Below are PW91 values of Young's modulus, mean nearest-neighbour distance and transverse speed of sound for 7 crystals that contain indium, all calculated with GPAW 26.7.0.

\begin{tabular}{lrrrr}
\hline
crystal & structure & Young's modulus (GPa) & mean nearest-neighbour distance (Å) & transverse speed of sound (km/s) \\
\hline
Li3In & Fm-3m & 36.83 & 2.879 & 2.19 \\
InP & zinc blende & 81.36 & 2.573 & 2.63 \\
ScInN2 & P4/mmm & 281.18 & 2.294 & 4.22 \\
InSb & zinc blende & 51.23 & 2.859 & 1.92 \\
InAs & zinc blende & 65.35 & 2.673 & 2.18 \\
InN & wurtzite & 142.95 & 2.177 & 2.85 \\
InN & zinc blende & 139.06 & 2.180 & 2.81 \\
\hline
\end{tabular}

- Of all entries, ScInN2 has the highest transverse speed of sound, at 4.22 km/s, and InSb the lowest transverse speed of sound, at 1.92 km/s.
- Across the table, a higher Young's modulus and a higher transverse speed of sound generally occur together.
- Compared with Li3In, InSb has a higher Young's modulus (51.23 GPa versus 36.83 GPa) and yet a lower transverse speed of sound (1.92 km/s versus 2.19 km/s).
- In the series InN (zinc blende) 2.81 km/s, InP 2.63 km/s, InAs 2.18 km/s, InSb 1.92 km/s, one element moves down its group, and the transverse speed of sound decreases with every step.